## Calculated work function, density of states near the Fermi level and surface energy of films that contain carbon

Calculations with r2SCAN, carried out in GPAW, give the work function, density of states near the Fermi level and surface energy of the 11 films that contain carbon listed below.

```
crystal        crystal structure    film  work function (eV)  DOS within 0.2 eV of the Fermi level (states/eV per atom)  surface energy (J/m²)
Nb2C(100)                   Pnma   5.4 Å               3.323                                                        0.9                    3.2
Mo2SiC(100)               Pmn2_1   8.9 Å               4.435                                                        0.7                    2.7
TaMoC2(11-20)              P-6m2   7.4 Å               4.192                                                        0.6                    3.1
Hf4CN(010)                  Cmmm  15.1 Å               3.459                                                        0.5                    2.3
HfNbC2(11-20)              P-6m2   8.0 Å               3.721                                                        0.5                    3.5
ZrVC2(11-20)                R-3m   9.3 Å               3.320                                                        0.5                    2.9
Nb3CN2(001)                 Immm  18.8 Å               3.221                                                        0.4                    2.0
MoSiC2(11-20)                R3m   4.6 Å               4.737                                                        0.4                    1.9
HfTaNbC3(010)               Imm2   4.5 Å               3.095                                                        0.4                    1.9
ZrTi2CN2(110)             I4/mmm   6.6 Å               2.884                                                        0.3                    1.3
Si3C(110)                   Imm2  12.9 Å               4.643                                                        0.2                    1.6
```

The density of states near the Fermi level spans from 0.2 states/eV per atom for Si3C(110) up to 0.9 states/eV per atom for Nb2C(100). Where the density of states near the Fermi level is higher, the surface energy is mostly higher too. Compared with HfNbC2(11-20), Mo2SiC(100) has the higher density of states near the Fermi level (0.7 states/eV per atom against 0.5 states/eV per atom). Even so, its surface energy is lower: 2.7 J/m² against 3.5 J/m².